# A look at elastic constant C33, Poisson's ratio, volume per atom and elastic constant C12 in crystals of space group P-3m1

None of the numbers below were measured. The elastic constant C33, Poisson's ratio, volume per atom and elastic constant C12 of these 13 crystals of space group P-3m1 were calculated with LDA in CP2K.

| crystal | C33 (GPa) | Poisson's ratio | volume per atom (Å³) | C12 (GPa) |
|---|---|---|---|---|
| Sn6SeS5 | 93 | 0.2588 | 23.5 | 32.0 |
| CdH2O2 | 76 | 0.3134 | 9.3 | 66.7 |
| In2SeS | 40 | 0.2831 | 26.8 | 25.9 |
| KTlBr2 | 37 | 0.3443 | 33.5 | 18.5 |
| Sb2S3 | 49 | 0.2998 | 23.5 | 35.1 |
| ZnNiSn2 | 182 | 0.3075 | 18.1 | 77.8 |
| ZrTiS4 | 63 | 0.2069 | 19.1 | 31.4 |
| TiSnSe4 | 40 | 0.2689 | 22.5 | 32.2 |
| GeSeS | 33 | 0.2843 | 20.1 | 55.2 |
| Ga2SeS | 38 | 0.2526 | 22.2 | 29.7 |
| Ga2InBiO6 | 269 | 0.3407 | 12.3 | 141.7 |
| ZrTiSe4 | 52 | 0.2215 | 21.9 | 25.2 |
| ZrTiSe2S2 | 54 | 0.2102 | 20.5 | 28.3 |

Here volume per atom and elastic constant C12 pull in opposite directions. Where the volume per atom is larger, the elastic constant C12 is usually lower. Compare Sb2S3 with ZrTiSe2S2. Sb2S3 has a larger volume per atom, 23.5 Å³ against 20.5 Å³, and still its elastic constant C12, at 35.1 GPa, is higher than that of ZrTiSe2S2, at 28.3 GPa. No crystal in the table exceeds the volume per atom of KTlBr2, at 33.5 Å³, and none falls below that of CdH2O2, at 9.3 Å³. LDA usually gives volumes slightly smaller than measured ones, and therefore densities that are slightly too high.